## The formation energy and volume per atom of crystals that contain cadmium

This table holds calculated values, not measured ones: the formation energy and volume per atom of 10 crystals that contain cadmium, obtained with PBEsol+D3 in GPAW. Unlike the other columns, the mean atomic mass follows from the formula alone.

```
crystal             formation energy (eV/atom)  mean atomic mass (u)  volume per atom (Å³)
Cs2CdPbI6 (Fm-3m)                      -1.3089                   135                  43.6
CaCdSn2O6 (R3)                         -2.0029                    49                  13.0
Cs2CdPbH6 (Fm-3m)                      -0.0417                    59                  16.4
Cs2CdPbBr6 (Fm-3m)                     -1.5509                   106                  35.7
Cs2CdPbCl6 (Fm-3m)                     -1.6744                    80                  31.0
Cd3Te2Se (I-4m2)                       -0.3950                   112                  30.8
Cd2SnPbP4 (I-4)                        -0.0247                    84                  25.0
Al2CdS4 (spinel)                       -1.1158                    42                  18.8
Cs2CdPbF6 (Fm-3m)                      -2.5212                    70                  19.6
In2CdS4 (spinel)                       -0.7444                    67                  22.1
```

In this table I see no clear relation between the formation energy and the mean atomic mass. Of all the crystals here, Cd2SnPbP4 has the highest formation energy (-0.0247 eV/atom), while Cs2CdPbF6 has the lowest (-2.5212 eV/atom).